### Crystals that contain phosphorus: effective electron mass, band gap and effective hole mass

I calculated the effective electron mass, band gap and effective hole mass of 14 crystals that contain phosphorus with PBE. The program used was GPAW 26.7.0. The results are collected in the table. The mean atomic mass is not a calculated result. It follows directly from the chemical formula.

```json
[
  {"crystal": "Al6P5N", "structure": "C222", "electron mass (mₑ)": 0.28, "band gap (eV)": 1.140, "mean atomic mass (u)": 27.56, "hole mass (mₑ)": 0.69},
  {"crystal": "GaB3P4", "structure": "P-43m", "electron mass (mₑ)": 0.25, "band gap (eV)": 0.345, "mean atomic mass (u)": 28.26, "hole mass (mₑ)": 0.25},
  {"crystal": "Li3PSe2S2", "structure": "P-42m", "electron mass (mₑ)": 1.24, "band gap (eV)": 1.883, "mean atomic mass (u)": 34.23, "hole mass (mₑ)": 1.86},
  {"crystal": "Na2NbPS6", "structure": "R3", "electron mass (mₑ)": 0.85, "band gap (eV)": 0.533, "mean atomic mass (u)": 36.22, "hole mass (mₑ)": 1.66},
  {"crystal": "Li4Zn4AsP3", "structure": "P-43m", "electron mass (mₑ)": 0.25, "band gap (eV)": 1.056, "mean atomic mass (u)": 38.09, "hole mass (mₑ)": 0.19},
  {"crystal": "AgPN2", "structure": "I-42d", "electron mass (mₑ)": 0.43, "band gap (eV)": 1.867, "mean atomic mass (u)": 41.71, "hole mass (mₑ)": 1.36},
  {"crystal": "Al4GaSbP4", "structure": "Cm", "electron mass (mₑ)": 0.34, "band gap (eV)": 0.716, "mean atomic mass (u)": 42.33, "hole mass (mₑ)": 0.35},
  {"crystal": "PdP2", "structure": "C2/c", "electron mass (mₑ)": 0.17, "band gap (eV)": 0.340, "mean atomic mass (u)": 56.12, "hole mass (mₑ)": 0.91},
  {"crystal": "Al6Sb3As2P", "structure": "Pmm2", "electron mass (mₑ)": 0.26, "band gap (eV)": 0.596, "mean atomic mass (u)": 59.00, "hole mass (mₑ)": 0.29},
  {"crystal": "Ga3In2P5", "structure": "Cm", "electron mass (mₑ)": 0.08, "band gap (eV)": 0.982, "mean atomic mass (u)": 59.37, "hole mass (mₑ)": 0.17},
  {"crystal": "Y2In3BP6", "structure": "Cm", "electron mass (mₑ)": 0.31, "band gap (eV)": 0.313, "mean atomic mass (u)": 59.91, "hole mass (mₑ)": 0.36},
  {"crystal": "Ga3As2P", "structure": "P3m1", "electron mass (mₑ)": 0.03, "band gap (eV)": 0.484, "mean atomic mass (u)": 65.00, "hole mass (mₑ)": 0.08},
  {"crystal": "Al3In3SbAs2P3", "structure": "P31m", "electron mass (mₑ)": 0.08, "band gap (eV)": 0.315, "mean atomic mass (u)": 65.83, "hole mass (mₑ)": 0.13},
  {"crystal": "Cs3PBr6", "structure": "Fm-3m", "electron mass (mₑ)": 0.55, "band gap (eV)": 2.571, "mean atomic mass (u)": 90.91, "hole mass (mₑ)": 0.81}
]
```

Of all crystals in the table, Li3PSe2S2 has the largest effective electron mass, at 1.24 mₑ. Ga3As2P has the smallest effective electron mass, at 0.03 mₑ. Most crystals with a larger effective electron mass also show a larger effective hole mass. This does not have to hold for every pair. One exception can be seen when Al4GaSbP4 is compared with PdP2. Al4GaSbP4 has the larger effective electron mass, 0.34 mₑ against 0.17 mₑ. But its effective hole mass is smaller, 0.35 mₑ against 0.91 mₑ. I split the table into two groups. The 4 crystals that contain arsenic have a mean effective electron mass of 0.15 mₑ. For the rest, the mean is 0.45 mₑ.